We ran MACE-MPA-0 calculations in MACE 0.3.16 on 10 crystals of space group P4mm and collected their minimum optical phonon frequency, maximum zone-centre phonon frequency without LO shift and volume per atom in the table below.

| crystal | min. optical phonon at Γ (cm⁻¹) | max. phonon at Γ, no LO shift (cm⁻¹) | volume per atom (Å³) |
|---|---|---|---|
| K2TaVO6 | −232.8 | 923.64 | 15.46 |
| Mg2HfTiO6 | 105.3 | 853.67 | 14.12 |
| KLaTaInO6 | −66.7 | 762.66 | 14.08 |
| YSc4AlN6 | −260.8 | 699.07 | 11.78 |
| Zr2VMoN4 | 21.2 | 579.42 | 11.23 |
| CuBiO2 | 110.8 | 419.88 | 15.43 |
| Li4Fe4BiAs3 | 63.2 | 382.05 | 15.52 |
| CoPdRu2Si8 | 77.6 | 365.91 | 14.72 |
| Zr2Ge2SeO | −218.1 | 304.49 | 17.35 |
| TiCoCu2 | 140.7 | 244.32 | 12.68 |

We see no clear connection between the maximum zone-centre phonon frequency without LO shift and the volume per atom in these crystals. The volume per atom ranges from 11.23 Å³ for Zr2VMoN4 up to 17.35 Å³ for Zr2Ge2SeO. Phonon frequencies below zero in this table are imaginary frequencies. They mean the structure is not stable in this form, so do not treat it as a finished result.